**Calculated distance to the site's neighbours, change in volume per atom, density of states near the Fermi level and substitution energy for aluminium-doped crystals that contain carbon**

The table below lists the distance to the site's neighbours, change in volume per atom, density of states near the Fermi level and substitution energy of 10 aluminium-doped crystals that contain carbon, all calculated with PBE in GPAW 26.7.0.

| crystal | crystal structure | defect | mean distance to neighbours (Å) | change in volume (%) | DOS within 0.4 eV of the Fermi level (states/eV per atom) | substitution energy (eV) |
|---|---|---|---|---|---|---|
| HfC | P6_3/mmc | Al-doped, cell of 32 atoms | 2.25 | -1.0 | 0.130 | 2.858 |
| NbC | zinc blende | Al-doped, cell of 32 atoms | 2.05 | -0.7 | 0.486 | 0.888 |
| Si6GeC | P3m1 | Al-doped, cell of 32 atoms | 2.38 | 0.0 | 0.133 | 0.533 |
| SiGe4C | P3m1 | Al-doped, cell of 24 atoms | 2.42 | -0.1 | 0.146 | 0.380 |
| Si3Ge3C2 | P3m1 | Al-doped, cell of 32 atoms | 2.36 | -0.3 | 0.166 | 0.380 |
| Si4GeC3 | P-43m | Al-doped, cell of 32 atoms | 2.15 | 0.5 | 0.189 | 0.271 |
| SiGe4C5 | Cm | Al-doped, cell of 30 atoms | 2.01 | -0.1 | 0.070 | -0.381 |
| TaSiC2 | R3m | Al-doped, cell of 28 atoms | 2.07 | 1.0 | 0.333 | -0.426 |
| Si5GeSnC5 | P3m1 | Al-doped, cell of 48 atoms | 2.03 | 0.7 | 0.097 | -0.534 |
| Si4Ge3C | Amm2 | Al-doped, cell of 32 atoms | 2.27 | 0.1 | 0.149 | -1.027 |

Among the crystals listed, Al-doped TaSiC2 has the largest change in volume per atom, at 1.0 %, while Al-doped HfC has the smallest, at -1.0 %. There is a general tendency for the change in volume per atom to decrease as the substitution energy increases, with some departures from it. Al-doped TaSiC2 and Al-doped Si4Ge3C run counter to this tendency. Al-doped TaSiC2 has the higher substitution energy of the two, -0.426 eV against -1.027 eV, but a larger change in volume per atom, 1.0 % against 0.1 %.

The defects are neutral, and their energies refer to atoms exchanged with the pure elements.